For 9 crystals that contain bromine, the mean nearest-neighbour distance, band gap and density were computed at the r2SCAN+SOC level with the unnamed code. The results are collected in the table. The column of mean atomic masses is taken from the formulas and does not stem from the calculations.

```
crystal            mean nearest-neighbour distance (Å)  mean atomic mass (u)  band gap (eV)  density (g/cm³)
CsBr (CsCl type)                                3.7443                 106.4           5.02            4.372
Cs2YInBr6 (Fm-3m)                               3.1000                  94.9           3.13            3.797
Cs2NaYBr6 (Fm-3m)                               3.0374                  85.7           4.61            3.905
Cs2YAgBr6 (Fm-3m)                               3.0303                  94.2           3.83            4.379
Cs2YCuBr6 (Fm-3m)                               2.9398                  89.8           2.59            4.514
Cs2SnBr6 (Fm-3m)                                2.9100                  96.0           1.73            4.329
CsKPdBr4 (Pmmm)                                 2.7760                  85.4           1.46            3.685
KAgPdBr4 (Pmmm)                                 2.6787                  81.9           0.96            4.545
WPb3BrClO5 (Cmcm)                               2.2431                  91.0           2.54            7.913
```

The band gap is mostly larger where the mean nearest-neighbour distance is larger. An exception is formed by CsKPdBr4 and WPb3BrClO5: the mean nearest-neighbour distance of CsKPdBr4 (2.7760 Å) is larger than that of WPb3BrClO5 (2.2431 Å), yet its band gap (1.46 eV) is smaller than that of WPb3BrClO5 (2.54 eV). The 4 crystals that contain yttrium have a mean band gap of 3.54 eV, the others one of 2.34 eV.